# Elastic constant C33 and bulk modulus of crystals that contain oxygen

The table below lists the elastic constant C33 and bulk modulus of 11 crystals that contain oxygen, calculated with PBEsol in the unnamed code.

| crystal | structure | C33 (GPa) | bulk modulus (GPa) |
|---|---|---|---|
| Cs6BrCl3O | R-3c | 25.5 | 11.8 |
| BaScBO3F2 | P-62c | 96.1 | 68.2 |
| Ti2Pb2O5 | P4/mmm | 106.8 | 118.6 |
| CaCo2O6 | P-31m | 128.1 | 119.8 |
| Ba2TaSbO6 | P4/mmm | 205.5 | 129.7 |
| Ca2Cr2O5 | P4/mmm | 170.7 | 136.4 |
| YTlO3 | R32 | 160.0 | 136.7 |
| ScInO3 | R-3c | 184.3 | 155.5 |
| Ce2YO3 | P-3m1 | 244.8 | 163.1 |
| SrTiO3 | I4/mcm | 344.1 | 182.4 |
| SnSiO4 | P-42_1m | 550.9 | 228.4 |

As a rule, the bulk modulus tends to be higher where the elastic constant C33 is higher. An example that does not fit is Ba2TaSbO6, whose elastic constant C33 (205.5 GPa) is higher than that of YTlO3 (160.0 GPa), although its bulk modulus (129.7 GPa) is lower than that of YTlO3 (136.7 GPa).